The values in this table are surface energy and mean nearest-neighbour distance for 9 films that contain silicon, calculated in UPET at the PET-OMat-S level.

| crystal | crystal structure | film | surface energy (J/m²) | mean nearest-neighbour distance (Å) |
|---|---|---|---|---|
| TiSi(010) | Cmmm | 16.4 Å | 1.024 | 2.639 |
| ZrVSi(100) | P4/nmm | 11.1 Å | 2.373 | 2.592 |
| TiNbSi2Ge2(100) | C2 | 4.3 Å | 1.368 | 2.560 |
| LuSi2(11-20) | P6/mmm | 10.2 Å | 0.669 | 2.544 |
| SiGe2Pb(11-20) | R3m | 4.2 Å | 0.525 | 2.491 |
| Si2Ge3Pb(010) | Imm2 | 12.2 Å | 0.880 | 2.490 |
| NiSi2(111) | fluorite | 15.7 Å | 1.108 | 2.330 |
| Ni2SiGe(001) | P2_1/m | 17.0 Å | 1.252 | 2.315 |
| CoNi2Si6(11-20) | P-3m1 | 7.5 Å | 1.371 | 2.311 |

For these crystals, knowing the mean nearest-neighbour distance does not help much in guessing the surface energy. Of all the entries, TiSi(010) comes out with the largest mean nearest-neighbour distance (2.639 Å) and CoNi2Si6(11-20) with the smallest (2.311 Å).